### Formation energy and net spin moment per atom for a set of crystals that contain cadmium

For 7 crystals that contain cadmium, the formation energy and net spin moment per atom were calculated with PBE using GPAW. The results are collected in the following table. The mean atomic mass listed in the table is not a calculated result. It follows directly from the chemical formula.

```
crystal       structure  formation energy (eV/atom)  net moment per atom (μB)  mean atomic mass (u)
MgCdCo2O4            Pm                     -1.1684                     0.757                  39.8
MnCdS2            I-42d                     -0.6300                     0.000                  57.9
Mn4ZnCdS8         F-43m                     -0.5591                     0.574                  46.7
Mn2CdS4          spinel                     -0.5447                     1.134                  50.1
Cd3CoSe4           Amm2                     -0.4266                     0.375                  89.0
Cd4Ni2Te3Se3         Pm                     -0.2900                     0.211                  98.9
CdNiAu3Se4        P-43m                      0.0192                     0.093                 119.8
```

Crystals with a higher mean atomic mass tend to have a smaller net spin moment per atom. The tendency does not hold for Cd4Ni2Te3Se3 and MnCdS2. Although the mean atomic mass of Cd4Ni2Te3Se3 is higher (98.9 u, compared with 57.9 u), its net spin moment per atom of 0.211 μB is larger than the 0.000 μB of MnCdS2.